### Computed band gaps for crystals of three elements

The table lists the band gaps of 9 crystals of three elements, calculated with WC in Elk. The structures used here had been relaxed with PBE in a previous step. The column with the mean atomic mass follows from the formula alone.

\begin{tabular}{lrrr}
\hline
crystal & structure & band gap (eV) & mean atomic mass (u) \\
\hline
GdNiSb & half-Heusler & 0.292 & 113 \\
MnCdTe2 & P4/mmm & 0.000 & 106 \\
SrIBr & P4/nmm & 2.995 & 98 \\
TaNbC2 & P4/mmm & 0.000 & 74 \\
CuAgCl2 & P4/mmm & 0.000 & 61 \\
Zr2HfO6 & P-3m1 & 3.324 & 51 \\
Sc3HfN4 & Pm-3m & 0.000 & 46 \\
SiSnC2 & P-4m2 & 1.073 & 43 \\
Mg3Zn2O5 & I4/mmm & 2.007 & 28 \\
\hline
\end{tabular}

The band gap does not follow the mean atomic mass in any clear way here.

Compared with measurement, WC usually gives band gaps that are too small.